## Numerical experiment: band gap and lattice parameter c of crystals of space group Pbam

PBE calculations in GPAW supplied the band gap and lattice parameter c of the 8 crystals of space group Pbam in the following table.

<table>
<tr><th>crystal</th><th>band gap (eV)</th><th>c (Å)</th></tr>
<tr><td>S</td><td>0.00</td><td>2.541</td></tr>
<tr><td>Se</td><td>0.00</td><td>2.798</td></tr>
<tr><td>Nb2S5</td><td>0.32</td><td>4.021</td></tr>
<tr><td>Ta2S5</td><td>0.53</td><td>4.021</td></tr>
<tr><td>Nb2O5</td><td>2.51</td><td>3.575</td></tr>
<tr><td>KCO2</td><td>2.78</td><td>3.499</td></tr>
<tr><td>Ta2O5</td><td>2.94</td><td>3.613</td></tr>
<tr><td>Sr2HfO4</td><td>3.47</td><td>3.379</td></tr>
</table>

Dividing the table by whether the crystals contain oxygen gives a mean band gap of 2.92 eV for the 4 that do and 0.21 eV for those that do not. Between band gap and lattice parameter c the table reveals no consistent trend.